# Reading a table of crystals that contain scandium: band gap and effective hole mass

Consider the following 7 crystals that contain scandium. Their band gap and effective hole mass were calculated using VASP at the r2SCAN level, and the results are given in the table. Before these calculations were made, each structure was relaxed using PBE. The mean atomic mass listed here is fixed by the formula and is not part of the computed data.

| crystal | structure | mean atomic mass (u) | band gap (eV) | hole mass (mₑ) |
|---|---|---|---|---|
| ScInCdO4 | Imma | 48.03 | 2.33 | 2.36 |
| KScZr2O6 | Amm2 | 36.25 | 3.88 | 1.83 |
| Y2ScAlO6 | R3 | 34.57 | 5.14 | 1.95 |
| Sc2AlInN4 | Pmmm | 35.97 | 1.28 | 0.38 |
| ScInO3 | R-3c | 41.55 | 2.41 | 0.83 |
| Sc4AlN5 | R-3m | 27.68 | 0.54 | 0.40 |
| Sc2AlN3 | C2/m | 26.49 | 0.85 | 0.43 |

As a general tendency, where the effective hole mass is larger, the band gap is larger too. Compare ScInCdO4 with KScZr2O6: ScInCdO4 has the larger effective hole mass, 2.36 mₑ as against 1.83 mₑ, and yet its band gap (2.33 eV) is smaller than that of KScZr2O6 (3.88 eV). The 4 crystals that contain oxygen have a mean band gap of 3.44 eV, while the others average 0.89 eV.